Calculations with rVV10 in the unnamed plane-wave code were made for 6 crystals of space group P-3m1, and the maximum atomic spin moment, density, volume per atom and lattice parameter c obtained from them are listed below.

| crystal | max. spin moment of an atom (μB) | density (g/cm³) | volume per atom (Å³) | c (Å) |
|---|---|---|---|---|
| ZrVS4 | 1.1 | 3.6 | 20.53 | 11.42 |
| TiVS4 | 0.9 | 3.4 | 18.72 | 11.45 |
| HfVS4 | 1.0 | 4.9 | 20.40 | 11.47 |
| VSnS4 | 1.1 | 3.9 | 20.91 | 11.49 |
| HfVSe2S2 | 1.2 | 5.8 | 21.65 | 11.72 |
| HfVSe4 | 1.2 | 6.5 | 23.36 | 12.13 |

Where the maximum atomic spin moment was larger, the volume per atom was mostly larger too. No consistent rise or fall of the maximum atomic spin moment appeared in the series TiVS4 0.9 μB, ZrVS4 1.1 μB, HfVS4 1.0 μB, although only one element changed, down its group. Splitting the table into the 3 crystals that contain hafnium and the rest gave mean values of the maximum atomic spin moment of 1.1 μB and 1.0 μB, respectively.